**Table of Poisson's ratio, formation energy and Debye temperature for crystals that contain germanium**

Here is what I got for 9 crystals that contain germanium. The table lists their Poisson's ratio, formation energy and Debye temperature, all calculated with PET-OMAD-S+D3(BJ) in UPET.

```
crystal     structure  Poisson's ratio  formation energy (eV/atom)  elastic Debye temperature (K)
Zn2GeSnN4          Pc             0.30                     -0.2699                         498.25
In4GeSb2Te      I-42m             0.34                     -0.0111                         177.87
SiGe5N8          R-3m             0.20                     -0.4423                         858.79
Ge3C5              Cm             0.21                      0.6697                         784.61
Ru4Si3Ge           R3             0.30                     -0.6837                         465.14
TiSiGeN4           Pm             0.30                     -0.9331                         510.94
Hf5GeN8            Pm             0.35                     -1.3678                         321.39
SiGePbN4           Pm             0.32                     -0.0276                         417.45
SiGe5N8           I-4             0.29                     -0.4081                         645.85
```

In general, the Debye temperature goes down as the Poisson's ratio goes up. Where the Poisson's ratio is higher, the Debye temperature tends to be lower. One case that doesn't fit is Hf5GeN8 compared with In4GeSb2Te. The Poisson's ratio of Hf5GeN8 is 0.35 and that of In4GeSb2Te is 0.34, but the Debye temperature of Hf5GeN8 (321.39 K) is higher than the 177.87 K of In4GeSb2Te.